## Calculated band gap and lattice parameter c of crystals of space group R3c

Below are 12 crystals of space group R3c. For each one, CP2K calculations at the LDA level give the band gap and lattice parameter c shown.

\begin{tabular}{lrr}
\hline
crystal & band gap (eV) & c (Å) \\
\hline
TiInO3 & 0.000 & 13.029 \\
Zr3CN & 0.000 & 15.676 \\
TiAlO3 & 0.000 & 13.186 \\
CoBiO3 & 0.000 & 12.814 \\
AlFeO3 & 0.223 & 13.062 \\
NaBiO3 & 0.569 & 14.115 \\
ZnGeO3 & 1.871 & 12.928 \\
ScInO3 & 2.848 & 14.283 \\
ZrZnO3 & 3.794 & 14.199 \\
ScGaO3 & 3.979 & 13.611 \\
AlGaO3 & 3.989 & 13.082 \\
ScAlO3 & 4.731 & 12.967 \\
\hline
\end{tabular}

The series ScAlO3 4.731 eV, ScGaO3 3.979 eV, ScInO3 2.848 eV replaces one element by the next one down its group. The band gap drops at each step. The lattice parameter c and the band gap show no clear relation in this table. The 3 crystals that contain scandium have a mean band gap of 3.853 eV. The others average 1.161 eV. With lattice parameters c of 13.186 Å and 13.082 Å, TiAlO3 and AlGaO3 are close in lattice parameter c, yet their band gaps (0.000 eV against 3.989 eV) are clearly apart.